The values in the following table are elastic constant C44, elastic constant C11, mean nearest-neighbour distance and longitudinal speed of sound for 20 crystals that contain palladium, all computed with PBEsol in VASP.

| crystal | C44 (GPa) | C11 (GPa) | mean nearest-neighbour distance (Å) | longitudinal speed of sound (km/s) |
|---|---|---|---|---|
| PdBi2 (I4/mmm) | 17 | 107.5 | 2.954 | 2.784 |
| SrPd2 (cubic Laves) | 46 | 135.6 | 2.909 | 4.173 |
| YPdSn (half-Heusler) | 23 | 147.0 | 2.837 | 4.208 |
| Au3Pd (P-6m2) | 26 | 251.9 | 2.823 | 3.605 |
| LiIn2Pd (Heusler) | 58 | 99.1 | 2.820 | 3.894 |
| ZnPd2Bi (Heusler) | 10 | 142.7 | 2.816 | 3.458 |
| Pd7Sb (Fm-3m) | 70 | 222.6 | 2.777 | 4.603 |
| TiPd7 (Fm-3m) | 106 | 260.3 | 2.739 | 5.164 |
| TiPd3 (Cu3Au type) | 127 | 302.2 | 2.734 | 5.694 |
| LaAl3Pd2 (P6/mmm) | 60 | 180.5 | 2.723 | 5.409 |
| Pd5Mo (P-62m) | 41 | 341.3 | 2.719 | 5.151 |
| AgPd2Sn2 (P3m1) | 30 | 170.3 | 2.693 | 4.108 |
| NiPd3 (Cu3Au type) | 96 | 260.4 | 2.680 | 5.069 |
| Li3Pd (I4/mmm) | 32 | 57.8 | 2.666 | 3.793 |
| ScPdAs (half-Heusler) | 60 | 156.6 | 2.623 | 5.142 |
| PdPtSe2 (P-3m1) | 5 | 152.5 | 2.617 | 3.782 |
| PdSi (CsCl type) | 46 | 199.6 | 2.617 | 5.194 |
| NbPdSi (P-62m) | 130 | 345.0 | 2.501 | 6.447 |
| Co3PdSi3Ge (R3) | 82 | 315.5 | 2.343 | 6.375 |
| PdP2 (Pa-3) | 72 | 345.6 | 2.250 | 6.879 |

Broadly, a higher longitudinal speed of sound comes with a higher elastic constant C44 in this table, although the pattern is not strict. LaAl3Pd2 and NiPd3 go against this tendency. LaAl3Pd2 has the higher longitudinal speed of sound (5.409 km/s against 5.069 km/s), yet its elastic constant C44 is lower (60 GPa against 96 GPa). The elastic constant C44 is highest for NbPdSi, with 130 GPa, and lowest for PdPtSe2, with 5 GPa.